For this table we calculated the volume per atom and band gap of 19 crystals of space group Pnnm, using r2SCAN as implemented in VASP.

\begin{tabular}{lrr}
\hline
crystal & volume per atom (Å³) & band gap (eV) \\
\hline
Al2SiO5 & 10.670 & 5.7 \\
LaAuS2 & 25.659 & 1.9 \\
InS & 24.866 & 1.8 \\
InSe & 27.683 & 1.2 \\
OsP2 & 14.792 & 0.9 \\
OsAs2 & 17.074 & 0.8 \\
FeSe2 & 16.445 & 0.8 \\
FeP2 & 12.551 & 0.7 \\
SiC & 10.852 & 0.5 \\
OsSe2 & 18.589 & 0.5 \\
OsSb2 & 21.672 & 0.5 \\
CuAuSn2 & 20.886 & 0.0 \\
InTe & 30.114 & 0.0 \\
Pd2Si & 14.988 & 0.0 \\
PtSi2 & 15.987 & 0.0 \\
CoAs2 & 15.322 & 0.0 \\
NiAs2 & 16.243 & 0.0 \\
PdSi2 & 15.850 & 0.0 \\
AgAuSn2 & 23.048 & 0.0 \\
\hline
\end{tabular}

At the upper end of the volume per atom range is InTe, with 30.114 Å³. At the lower end is Al2SiO5, with 10.670 Å³. The volume per atom does not follow the band gap in any obvious pattern within this set.

Along InS 24.866 Å³, InSe 27.683 Å³, InTe 30.114 Å³, where one element descends its group, the volume per atom climbs steadily from one member to the next. Averaged over the 3 crystals that contain indium, the volume per atom is 27.554 Å³. For the remaining crystals it is 16.914 Å³.